## Defect formation energy and maximum shift of a host atom for a set of point defects in crystals that contain selenium

In this table, 14 point defects in crystals that contain selenium appear with their defect formation energy and maximum shift of a host atom. None of the numbers were measured. All were calculated with PET-OMAD-S+D3(BJ) in UPET.

```
crystal       crystal structure                                                                        defect  defect formation energy (eV)  max. shift of a host atom (Å)
Mo2TeSe2S                  P3m1                                             Te interstitial, cell of 25 atoms                         3.964                            2.7
Zn3CdSe2S2                   Cm  Se interstitial, +2.4% biaxial strain in the (11-20) plane, cell of 33 atoms                         1.438                            1.7
GaCuSe2                   I-42d                                             Se interstitial, cell of 33 atoms                         2.014                            1.2
W2Se3S                     P3m1                                             Li interstitial, cell of 25 atoms                        -0.997                            1.0
ZrPtSn2Se4S4                  –            Sn-on-Se antisite (next to 2 Sn and 1 Zr), sheet, cell of 36 atoms                         1.329                            0.8
In4TeSeS2                  P3m1   Cu interstitial, −1.5% biaxial strain in the (0001) plane, cell of 33 atoms                         0.984                            0.4
Sb4Te4SeS                    Pm                                             Cu interstitial, cell of 31 atoms                         0.777                            0.4
Zn2CdSe3                 P6_3mc                                                  Cd vacancy, cell of 47 atoms                         2.349                            0.4
Al2GaInSe6                   R3                                              H interstitial, cell of 31 atoms                         0.557                            0.3
Zn3SeS2                      Cm  Zn interstitial, +1.2% biaxial strain in the (11-20) plane, cell of 25 atoms                         2.604                            0.3
MoTeSe                    P-6m2                            Se-on-Mo antisite (next to 6 Se), cell of 24 atoms                         4.045                            0.2
W4TeSe7                      Cm                                     W vacancy (site 4 of 4), cell of 23 atoms                         3.437                            0.1
Zn2SeS                     P3m1                                             Zn interstitial, cell of 37 atoms                         2.609                            0.1
GeSnSeS3                   C2/m                                             Cu interstitial, cell of 25 atoms                        -0.273                            0.1
```

Between maximum shift of a host atom and defect formation energy there is no evident trend across the listed crystals.